The following table gives the elastic constant C12 and Poisson's ratio of 13 crystals of three elements. The values are results of MACE-MPA-0 calculations carried out in MACE.

| crystal | structure | C12 (GPa) | Poisson's ratio |
|---|---|---|---|
| K2PdF4 | I4/mmm | 23 | 0.3281 |
| Ba3Zr2Te7 | I4/mmm | 23 | 0.3286 |
| Mg6TeS5 | P3m1 | 39 | 0.3578 |
| Ga7As3P4 | R3m | 49 | 0.2746 |
| ZrSnC2 | P-4m2 | 54 | 0.3910 |
| Fe2Ni3Pt2 | I4/mmm | 87 | 0.3153 |
| Ag2PdSn | F-43m | 87 | 0.4258 |
| In5CuO8 | F-43m | 89 | 0.3281 |
| ZnCuO2 | P3m1 | 124 | 0.4135 |
| V2MnFe | P4/mmm | 139 | 0.3036 |
| Ce2TiO6 | P-3m1 | 143 | 0.3442 |
| NbRuSi | half-Heusler | 195 | 0.3414 |
| CoIrRu | P3m1 | 199 | 0.2554 |

No crystal in the table exceeds Ag2PdSn in Poisson's ratio (0.4258), and none falls below CoIrRu (0.2554). No clear relation between the elastic constant C12 and the Poisson's ratio appears in this table.